### Computed values of elastic constants C33 for crystals that contain niobium

This table presents the elastic constants C33 of 9 crystals that contain niobium. The values were computed with MACE-MPA-0 using MACE. The mean atomic mass is not a result of the calculations but follows directly from the chemical formula.

| crystal | C33 (GPa) | mean atomic mass (u) |
|---|---|---|
| Li2TaNbO6 (R3) | 213.3 | 38.37 |
| NaNb2BiO6 (P4mm) | 230.6 | 51.38 |
| SrNb3O6 (R3m) | 243.1 | 46.23 |
| NbAlCoCu (P4mm) | 286.0 | 60.59 |
| TiTa2NbCo8 (R3m) | 335.5 | 81.18 |
| Ti2NbVN4 (R3m) | 355.0 | 36.95 |
| ErNbO2 (R-3m) | 378.3 | 73.04 |
| TaNbGa2Fe4 (R-3m) | 392.9 | 79.59 |
| TiNbPC (P4/mmm) | 410.9 | 45.94 |

In these data the mean atomic mass shows no consistent dependence on the elastic constant C33. Splitting the table into the 4 crystals that contain oxygen and the remainder gives mean elastic constants C33 of 266.3 GPa and 356.1 GPa, respectively.